Calculations with PET-MAD-S 1.6+D3(BJ) in UPET 0.3.1 were carried out for 18 crystals that contain aluminium. The resulting bulk modulus and estimated Vickers hardness are summarized in the table.

\begin{tabular}{lrr}
\hline
crystal & bulk modulus (GPa) & estimated Vickers hardness (GPa) \\
\hline
Al10GaBN12 (P1) & 209.6 & 20.1 \\
Al3GaIn2N6 (P31c) & 187.6 & 14.3 \\
Al2PN (Pmc2\_1) & 135.2 & 11.1 \\
Al2B3As4P (Cm) & 101.7 & 11.2 \\
AlGa3In2P6 (C2) & 76.2 & 6.4 \\
Al4GaAs5 (Cm) & 69.5 & 6.1 \\
AlGa2As3 (Cmc2\_1) & 69.5 & 6.1 \\
AlInAsP (P3m1) & 68.4 & 5.0 \\
Al2Ga2InAs5 (Cm) & 65.6 & 5.6 \\
Al4SbAs3 (Amm2) & 63.9 & 5.4 \\
Al4SbAs3 (P-43m) & 63.5 & 5.6 \\
AlGaIn4As6 (Cm) & 60.6 & 4.5 \\
Al2Ga3Sb3As2 (Imm2) & 57.5 & 5.1 \\
Al5Sb4As (I-4) & 55.2 & 4.6 \\
AlSb (wurtzite) & 53.1 & 4.1 \\
Al2GaIn2Sb5 (Imm2) & 48.1 & 3.6 \\
Al3GaIn4Sb8 (I-4m2) & 47.4 & 3.4 \\
AlGaIn2Sb4 (I-42m) & 46.8 & 3.5 \\
\hline
\end{tabular}

A broad positive relation between bulk modulus and estimated Vickers hardness is seen: the crystals with a higher bulk modulus mostly show a higher estimated Vickers hardness. Counter to the trend, AlInAsP shows an estimated Vickers hardness of 5.0 GPa, which is lower than the 5.6 GPa found for Al4SbAs3 (P-43m), even though AlInAsP has the higher bulk modulus (68.4 GPa against 63.5 GPa). The highest estimated Vickers hardness in the table is found for Al10GaBN12 (20.1 GPa), and the lowest estimated Vickers hardness for Al3GaIn4Sb8 (3.4 GPa).